## Crystals that contain dysprosium: maximum atomic spin moments

This table contains maximum atomic spin moments of 7 crystals that contain dysprosium. The values come from LDA calculations run in FLEUR. All structures were first relaxed with PBE and then used as input. Mean atomic masses are derived from the formulas, not from the calculations.

| crystal | max. spin moment of an atom (μB) | mean atomic mass (u) |
|---|---|---|
| DyCoSi (Pnma) | 4.76 | 83.17 |
| Li2DyIn (Heusler) | 4.64 | 72.80 |
| KDyS2 (R-3m) | 4.81 | 66.43 |
| LiDyS2 (R-3m) | 4.81 | 58.39 |
| NaDyS2 (R-3m) | 4.81 | 62.40 |
| DyPtBi (half-Heusler) | 4.74 | 188.85 |
| DyAgS2 (R-3m) | 4.75 | 83.62 |

Where the mean atomic mass is higher, the maximum atomic spin moment is usually smaller. The tendency does not hold for DyAgS2 compared with Li2DyIn. With mean atomic mass values of 83.62 u and 72.80 u, their maximum atomic spin moments are 4.75 μB and 4.64 μB, so the maximum atomic spin moment of DyAgS2 is larger. Mean maximum atomic spin moment: 4.79 μB for the 4 crystals that contain sulfur, 4.71 μB for the remaining ones.